## Results for crystals that contain barium: mean nearest-neighbour distance and density

The following table holds results for 14 crystals that contain barium, namely their mean nearest-neighbour distance and density. These were computed with PBEsol in VASP. The mean atomic mass follows from the formula of each crystal, so it is known before any calculation is run.

```
crystal,structure,mean nearest-neighbour distance (Å),mean atomic mass (u),density (g/cm³)
BaAu2AsP,I4mm,2.639,127,9.7
BaLaAg10,Pmmm,2.842,113,8.6
BaHfGa2O6,I-42m,2.067,55,8.0
BaSrWMoO6,P4/mmm,2.150,60,7.8
Ba2TaSnO6,P4/mmm,2.209,67,7.7
Ba2HfO4,I4/mmm,2.243,74,7.4
BaGeO3,cubic perovskite,2.125,52,7.1
BaMnO3,R-3m,2.086,48,6.2
BaO2,Pnma,1.800,56,5.8
BaSrTe2,R-3m,3.363,120,5.1
Ba3Lu2S6,I4/mmm,2.675,87,5.1
BaCaMo2O8,I-4,1.911,41,4.7
Ba3WS6,Fm-3m,2.666,79,4.7
BaSc2Si2O8,P-3,1.766,32,3.2
```

Of the crystals in the table, BaSrTe2 has the largest mean nearest-neighbour distance, at 3.363 Å, and BaSc2Si2O8 has the smallest, at 1.766 Å. The mean nearest-neighbour distance mostly follows the mean atomic mass, so that a higher mean atomic mass tends to come with a larger mean nearest-neighbour distance. This does not hold for BaO2 and BaMnO3. Although BaO2 has the higher mean atomic mass of the two (56 u against 48 u), its mean nearest-neighbour distance is smaller, at 1.800 Å against 2.086 Å.